**Electron affinity, minimum direct gap and ionisation energy of films that contain selenium**

For 10 films that contain selenium I calculated the electron affinity, minimum direct gap and ionisation energy with PBE in SIESTA. The results are in the table that follows. I did not relax the structures in this step. They had been relaxed with PBEsol beforehand.

\begin{tabular}{lrrrrr}
\hline
crystal & crystal structure & film & electron affinity (eV) & minimum direct gap (eV) & ionisation energy (eV) \\
\hline
Zn2SeS(100) & Pmn2\_1 & 3.9 Å & 2.73 & 3.5 & 6.2 \\
CdCu2GeSe4(100) & I-42m & 14.3 Å & 4.79 & 0.7 & 5.4 \\
MgHgTeSe(11-20) & R3m & 11.1 Å & 4.09 & 1.3 & 5.4 \\
Cd5TeSe2S2(100) & I-4m2 & 8.6 Å & 4.06 & 1.3 & 5.4 \\
Cd5Te4Se(010) & R3m & 4.5 Å & 3.04 & 2.3 & 5.3 \\
Ga2Se3(010) & Cc & 11.7 Å & 3.91 & 1.5 & 5.3 \\
Bi2SeO2(101) & I4/mmm & 3.7 Å & 3.31 & 1.9 & 5.0 \\
Al6SeC3S2(10-10) & P31m & 10.4 Å & 3.07 & 1.6 & 4.6 \\
PdPtSe4(010) & P2\_1/c & 11.8 Å & 4.40 & 0.4 & 4.5 \\
Pb2SeS(11-20) & R-3m & 8.5 Å & 3.29 & 1.3 & 4.5 \\
\hline
\end{tabular}

I find the largest minimum direct gap for Zn2SeS(100), 3.5 eV, and the smallest minimum direct gap for PdPtSe4(010), 0.4 eV. Sorting the table by minimum direct gap puts most crystals in roughly the reverse order by electron affinity, so a larger minimum direct gap usually means a smaller electron affinity. An example against the trend: Ga2Se3(010) has a larger minimum direct gap than Pb2SeS(11-20), 1.5 eV compared with 1.3 eV, and still a larger electron affinity, 3.91 eV compared with 3.29 eV.